# Calculated mean nearest-neighbour distance and formation energy for crystals that contain oxygen

The table below lists the calculated mean nearest-neighbour distance and formation energy of 7 crystals that contain oxygen. All values were obtained with SevenNet-l3i5+D3(BJ) in SevenNet 0.13.0.

| crystal | structure | mean nearest-neighbour distance (Å) | formation energy (eV/atom) |
|---|---|---|---|
| BaTi2PbO6 | P4mm | 2.0559 | -2.7723 |
| Ga2InCuO4 | P-6m2 | 1.9871 | -1.3935 |
| MgZn7O8 | R3m | 1.9864 | -1.6006 |
| ZnSnO3 | C2/m | 1.9753 | -1.5958 |
| YAl3O6 | R3 | 1.9108 | -3.1642 |
| Si2GeO6 | C2 | 1.6421 | -2.4223 |
| NaLi3C2O6 | P-3m1 | 1.6408 | -1.7691 |

Of all the entries, BaTi2PbO6 shows the largest mean nearest-neighbour distance and NaLi3C2O6 the smallest: 2.0559 Å against 1.6408 Å. The formation energy does not appear to follow the mean nearest-neighbour distance in any recognisable way here.